Each row is one of 8 crystals that contain chromium, and the columns give the degree of spin polarisation near the Fermi level, density of states near the Fermi level and net spin moment per atom. The numbers are calculated, using RPBE as implemented in VASP. We took the structures as relaxed with PBEsol and did not relax them again.

| crystal | degree of spin polarisation (%) | DOS within 0.2 eV of the Fermi level (states/eV per atom) | net moment per atom (μB) |
|---|---|---|---|
| HfTiCrN3 (I4mm) | 5.6 | 0.372 | 0.355 |
| CrFe2 (P-3m1) | 17.7 | 0.984 | 1.225 |
| CrAl8Mo (C2/m) | 2.7 | 0.382 | 0.079 |
| CrAlF5 (Immm) | 100.0 | 0.126 | 0.572 |
| Ta2CrC3 (Immm) | 7.9 | 0.299 | 0.366 |
| NbCrSe2 (P-6m2) | 36.8 | 0.381 | 1.054 |
| CrGaF5 (Immm) | 100.0 | 0.149 | 0.571 |
| CrInF5 (Immm) | 100.0 | 0.114 | 0.571 |

- The density of states near the Fermi level is highest for CrFe2 (0.984 states/eV per atom) and lowest for CrInF5 (0.114 states/eV per atom).
- The degree of spin polarisation near the Fermi level and the density of states near the Fermi level mostly pull in opposite directions here. Where the degree of spin polarisation near the Fermi level is higher, the density of states near the Fermi level is usually lower.
- Not every pair fits. For CrFe2 the degree of spin polarisation near the Fermi level is 17.7 % and for HfTiCrN3 it is 5.6 %, so CrFe2 is ahead there. Its density of states near the Fermi level, however, is higher: 0.984 states/eV per atom for CrFe2, 0.372 states/eV per atom for HfTiCrN3.
- The same thing happens with NbCrSe2 and Ta2CrC3. NbCrSe2 has a higher degree of spin polarisation near the Fermi level than Ta2CrC3 (36.8 % versus 7.9 %), and still its density of states near the Fermi level is higher, 0.381 states/eV per atom compared with 0.299 states/eV per atom.
- Group the crystals into those that contain fluorine, 3 of them, and the others. The mean density of states near the Fermi level is 0.130 states/eV per atom for the first group and 0.484 states/eV per atom for the second.
- The density of states near the Fermi level in CrAlF5 0.126 states/eV per atom, CrGaF5 0.149 states/eV per atom, CrInF5 0.114 states/eV per atom, where one element steps down its group, neither increases nor decreases throughout.